We ran PBEsol calculations in VASP 6.6.1 for 14 crystals that contain tantalum. The table shows the resulting mean nearest-neighbour distance, effective hole mass, minimum direct gap and formation energy.

```
crystal,structure,mean nearest-neighbour distance (Å),hole mass (mₑ),minimum direct gap (eV),formation energy (eV/atom)
TaNbS5,Pmm2,2.254,1.52,0.9,-0.658
Ba2LaTaO6,R-3,2.181,1.46,3.8,-3.181
TaAlSn2O6,Fm-3m,2.086,0.35,1.8,-2.233
Ca2TaBiO6,Amm2,2.005,1.57,3.4,-2.496
TaNbCu6S8,P-42m,2.316,0.76,1.9,-0.628
TaInO4,P2/c,1.967,1.98,3.8,-2.443
TaNbCu2O6,R-3,1.971,2.68,0.6,-2.039
TaCoSn,half-Heusler,2.551,1.22,1.5,-0.342
Y3TaO7,Cmcm,2.086,1.73,3.5,-3.528
Li2TaAsO6,R3,1.882,2.71,3.3,-2.191
Mg4Ta2O9,P3c1,1.979,1.52,4.3,-2.907
La2ScTaO7,Cmmm,2.131,1.26,2.7,-3.254
TaGaO4,I4_1/amd,1.845,0.96,3.7,-2.439
TaAlPb2O6,P4/mmm,2.083,0.46,1.4,-2.306
```

A larger minimum direct gap mostly goes with a lower formation energy here. Compare TaInO4 (minimum direct gap 3.8 eV, formation energy -2.443 eV/atom) with La2ScTaO7 (minimum direct gap 2.7 eV, formation energy -3.254 eV/atom). Here the crystal with the larger minimum direct gap has the higher formation energy. The comparison of TaNbCu6S8 with TaAlPb2O6 gives one more exception. Here TaNbCu6S8 has the larger minimum direct gap of the two, at 1.9 eV compared with 1.4 eV. But TaNbCu6S8 has a higher formation energy, at -0.628 eV/atom compared with -2.306 eV/atom for TaAlPb2O6. 3 crystals in the table contain niobium. Their mean minimum direct gap is 1.1 eV, compared with 3.0 eV for the remaining ones.